For 10 crystals that contain oxygen, the band gaps were calculated with revPBE, using GPAW, and are listed below. Before these calculations, all structures had been relaxed with PBE. Unlike the other columns, the mean atomic mass comes directly from the formula.

```
crystal    structure  mean atomic mass (u)  band gap (eV)
Sr2HfFeO6      Fm-3m                  50.6           0.00
LaY2ScO6        P3m1                  45.8           3.57
Li2HfWO6          R3                  47.2           3.08
MgSiO3           R32                  20.1           4.95
TiO2            Pbca                  26.6           2.40
W2MoO9          Cmmm                  50.6           0.27
LaLuAl2O6      I-42m                  46.4           3.93
Sr2HfTiO6       I4/m                  49.8           2.72
HfSiO4          P2_1                  45.1           4.90
Si2SnO6           C2                  30.1           3.40
```

Across the table, the band gap mostly decreases as the mean atomic mass increases. LaLuAl2O6 and TiO2 depart from this tendency. The mean atomic mass of LaLuAl2O6 is higher (46.4 u against 26.6 u), but its band gap is larger (3.93 eV against 2.40 eV). Splitting the table gives 3 crystals that contain silicon, with a mean band gap of 4.42 eV. The other crystals average 2.28 eV. The band gap is largest for MgSiO3, at 4.95 eV, and smallest for Sr2HfFeO6, at 0.00 eV. The mean atomic mass of W2MoO9, 50.6 u, is close to that of Sr2HfTiO6, 49.8 u. Their band gaps differ clearly: 0.27 eV against 2.72 eV.